Below are 11 crystals of four elements with their bulk modulus, shear modulus and volume per atom. The values come from Stillinger-Weber calculations run in LAMMPS 22 Jul 2025. The mean atomic mass is given for reference. It is derived from the formula, not computed.

| crystal | structure | bulk modulus (GPa) | mean atomic mass (u) | shear modulus (GPa) | volume per atom (Å³) |
|---|---|---|---|---|---|
| Zn5TeSeS3 | C222_1 | 81 | 63.0 | 29 | 22.126 |
| Zn4TeSe2S | I-42m | 76 | 72.4 | 33 | 23.526 |
| Zn6Te4SeS | P-4m2 | 71 | 84.5 | 28 | 25.981 |
| Cd6Te2SeS3 | Cm | 52 | 92.1 | 30 | 28.126 |
| Cd5TeSe3S | Pm | 52 | 95.9 | 29 | 28.261 |
| Cd5HgTeSe5 | P3m1 | 50 | 107.1 | 26 | 28.739 |
| Cd3HgTe2Se2 | Pm | 47 | 118.9 | 22 | 30.701 |
| Zn3Hg3Te5S | P3m1 | 48 | 122.3 | 16 | 29.146 |
| ZnCdHgTe3 | Cm | 46 | 126.9 | 18 | 31.903 |
| Hg6TeSe2S3 | Cm | 57 | 132.1 | 20 | 27.384 |
| Hg4TeSe2S | Amm2 | 52 | 140.0 | 18 | 28.603 |

- The volume per atom ranges from 22.126 Å³ for Zn5TeSeS3 to 31.903 Å³ for ZnCdHgTe3.
- Where the bulk modulus is higher, the volume per atom is mostly smaller.
- Of the crystals listed, 6 contain mercury. Their mean volume per atom is 29.413 Å³, while the remaining crystals average 25.604 Å³.